The table lists the minimum direct gap, volume per atom and effective electron mass of 17 crystals that contain indium, as calculated with HSE06 in VASP 6.6.1.

| crystal | structure | minimum direct gap (eV) | volume per atom (Å³) | electron mass (mₑ) |
|---|---|---|---|---|
| InPF6 | R-3 | 6.06 | 15.588 | 0.739 |
| Na2InH4ClO4 | P4/nmm | 5.20 | 13.454 | 0.470 |
| Na2InH4BrO4 | P4/nmm | 4.78 | 13.899 | 0.427 |
| In2O3 | R-3c | 2.80 | 12.736 | 0.205 |
| In2S3 | Cc | 2.73 | 26.748 | 0.243 |
| InAgO2 | R-3m | 2.54 | 14.860 | 0.323 |
| Mg2InCuS4 | I-42m | 2.49 | 22.151 | 0.234 |
| Al5InP6 | P3m1 | 2.49 | 21.276 | 0.402 |
| InCuSi2O6 | R3 | 2.45 | 9.722 | 0.364 |
| NaInSe2 | I-42d | 2.43 | 30.756 | 0.238 |
| InAuS2 | R-3m | 2.14 | 23.949 | 0.215 |
| In2S3 | R-3c | 1.71 | 22.117 | 0.109 |
| In2Ag2TeSe3 | C2 | 0.96 | 29.672 | 0.093 |
| Al3Ga2InSb6 | P3m1 | 0.62 | 30.084 | 0.076 |
| In2AgAsSe2 | I-4m2 | 0.57 | 28.335 | 0.060 |
| InCdAsTe | R3m | 0.38 | 31.538 | 0.032 |
| GaIn6Sb7 | R3 | 0.34 | 34.090 | 0.018 |

The volume per atom ranges from 9.722 Å³ for InCuSi2O6 to 34.090 Å³ for GaIn6Sb7. The minimum direct gap mostly decreases as the volume per atom increases. This does not hold for InPF6 and InCuSi2O6. The volume per atom of InPF6 is larger, 15.588 Å³ against 9.722 Å³, while its minimum direct gap is larger, 6.06 eV against 2.45 eV. A mean volume per atom of 12.934 Å³ is found for the 5 crystals that contain oxygen, compared with 26.359 Å³ for the rest.

It cannot be concluded from these calculations that all of the crystals can be made. Several exist only on paper.